Computed density and c-axis Drude plasma energy across crystals that contain zirconium

This entry collects 9 crystals that contain zirconium. For each one, the density and c-axis Drude plasma energy were calculated with r2SCAN, and the runs were done in the unnamed code.

| crystal | structure | density (g/cm³) | c-axis Drude plasma energy (eV) |
|---|---|---|---|
| Zr2TiN3 | P-3m1 | 6.721 | 7.279 |
| Zr2CN | R3m | 5.476 | 4.166 |
| ZrP2 | P6/mmm | 5.175 | 6.307 |
| ZrTe | NiAs type | 7.532 | 2.792 |
| ZrTaSi2 | R-3m | 7.493 | 4.361 |
| ZrS | P4/nmm | 5.679 | 2.696 |
| ZrMoN | P3m1 | 7.913 | 4.761 |
| Zr2CuSb3 | P-4m2 | 7.628 | 1.729 |
| ZrTiGe | I4/mmm | 6.404 | 3.209 |

Of all entries, ZrMoN has the highest density (7.913 g/cm³) and ZrP2 has the lowest density (5.175 g/cm³). There is no clear trend linking the density to the c-axis Drude plasma energy in this set.